# Table of shear modulus, bulk modulus, volume per atom and longitudinal speed of sound for crystals of space group P-42_1m that contain oxygen

This table lists the shear modulus, bulk modulus, volume per atom and longitudinal speed of sound of 6 crystals of space group P-42_1m that contain oxygen, which I calculated with rigid-ion Morse in LAMMPS 22 Jul 2025.

```
crystal    shear modulus (GPa)  bulk modulus (GPa)  volume per atom (Å³)  longitudinal speed of sound (km/s)
SnSiO4                   121.9                 250                10.079                                 8.4
Ti2Sn3O10                122.3                 215                11.374                                 8.0
TiSnO4                   125.5                 220                11.200                                 8.2
TiSiO4                   137.6                 259                 9.385                                10.3
GeSnO4                   139.3                 244                10.629                                 8.0
ZrGeO4                   140.2                 266                11.052                                 8.9
```

Of all the crystals here, Ti2Sn3O10 has the largest volume per atom (11.374 Å³) and TiSiO4 the smallest volume per atom (9.385 Å³). Crystals with a higher bulk modulus mostly have a smaller volume per atom. This does not hold for ZrGeO4 and SnSiO4: ZrGeO4 has the higher bulk modulus of the two, 266 GPa against 250 GPa, and still the larger volume per atom, 11.052 Å³ against 10.079 Å³.